Comparing films with (001) faces by mean nearest-neighbour distance and surface energy

None of the numbers below were measured. The mean nearest-neighbour distance and surface energy of these 15 films with (001) faces were calculated with PET-OMat-S in UPET.

| crystal | crystal structure | film | mean nearest-neighbour distance (Å) | surface energy (J/m²) |
|---|---|---|---|---|
| RuO2(001) | Pa-3 | 4.8 Å | 1.90 | 1.376 |
| FeAsS(001) | P2_1/c | 10.7 Å | 2.22 | 0.990 |
| HfPdSi(001) | Pnma | 11.4 Å | 2.57 | 2.117 |
| PdGe(001) | Pnma | 12.7 Å | 2.52 | 0.994 |
| Co2Ir(001) | C2/c | 6.3 Å | 2.53 | 2.113 |
| CsAgCl2(001) | Cmcm | 8.7 Å | 2.81 | 0.106 |
| HfNi4As2(001) | P4_2/mnm | 5.6 Å | 2.38 | 1.556 |
| AlCo(001) | P2_13 | 4.5 Å | 2.30 | 1.742 |
| K(001) | bcc | 10.4 Å | 4.53 | 0.079 |
| TaW3Si8(001) | C2/m | 11.9 Å | 2.57 | 2.170 |
| Co2P(001) | Pnma | 6.5 Å | 2.19 | 1.821 |
| Te(001) | Pm-3m | 12.8 Å | 3.12 | 0.053 |
| AlCoRu(001) | Cmcm | 6.4 Å | 2.46 | 1.732 |
| VPt2(001) | Immm | 4.2 Å | 2.72 | 2.171 |
| VS(001) | Pnma | 11.4 Å | 2.31 | 0.925 |

There is no clear trend linking surface energy and mean nearest-neighbour distance among these crystals.